### Minimum direct gap and lattice parameter a of crystals with the cubic perovskite structure that contain oxygen

For 16 crystals with the cubic perovskite structure that contain oxygen, minimum direct gap and lattice parameter a were calculated with r2SCAN+rVV10 using VASP. The results are tabulated below.

```
crystal  minimum direct gap (eV)   a (Å)
LaAlO3                       4.1  3.7758
BaZrO3                       3.9  4.2038
SnPbO3                       3.4  4.0703
KTaO3                        3.2  3.9877
SrSnO3                       3.1  4.0537
HfPbO3                       2.9  4.1090
CaGeO3                       2.8  3.7297
KNbO3                        2.6  3.9871
TiGeO3                       2.4  3.8502
AlBiO3                       2.4  3.7420
RbNbO3                       2.4  4.0313
HfGeO3                       2.1  4.0566
BaSnO3                       2.0  4.1292
PbTiO3                       1.9  3.9190
SrGeO3                       1.7  3.7992
TiSnO3                       1.3  3.9064
```

The minimum direct gap is largest for LaAlO3, at 4.1 eV, and smallest for TiSnO3, at 1.3 eV. The minimum direct gap and the lattice parameter a show no clear relation in this table. The mean minimum direct gap is 1.9 eV for the 3 crystals that contain titanium and 2.8 eV for the remainder.